The table lists the minimum optical phonon frequency, Poisson's ratio and elastic constant C12 of 12 crystals of space group R-3c, as calculated with PBEsol in VASP.

| crystal | min. optical phonon at Γ (cm⁻¹) | Poisson's ratio | C12 (GPa) |
|---|---|---|---|
| AlH3 | 287.2 | 0.060 | -9 |
| LiNO3 | 132.4 | 0.231 | 30 |
| CaCS3 | -72.2 | 0.362 | 38 |
| LuBSe3 | 11.2 | 0.323 | 55 |
| In2Se3 | 45.3 | 0.376 | 61 |
| LuBS3 | 17.4 | 0.329 | 66 |
| Ga2S3 | 72.6 | 0.350 | 84 |
| MgSiO3 | 76.3 | 0.268 | 91 |
| LuBO3 | 97.5 | 0.314 | 127 |
| Y2O3 | 151.8 | 0.308 | 137 |
| In2O3 | 122.5 | 0.331 | 150 |
| LuInO3 | -144.4 | 0.331 | 160 |

The highest Poisson's ratio in the table is found for In2Se3 (0.376), the lowest for AlH3 (0.060). The minimum optical phonon frequency mostly decreases as the Poisson's ratio increases. This does not hold for In2Se3 and LuInO3. The Poisson's ratio of In2Se3 is higher, 0.376 against 0.331, while its minimum optical phonon frequency is higher, 45.3 cm⁻¹ against -144.4 cm⁻¹.

Imaginary phonon frequencies are listed as negative values. Where one occurs, the structure is not stable in the form given.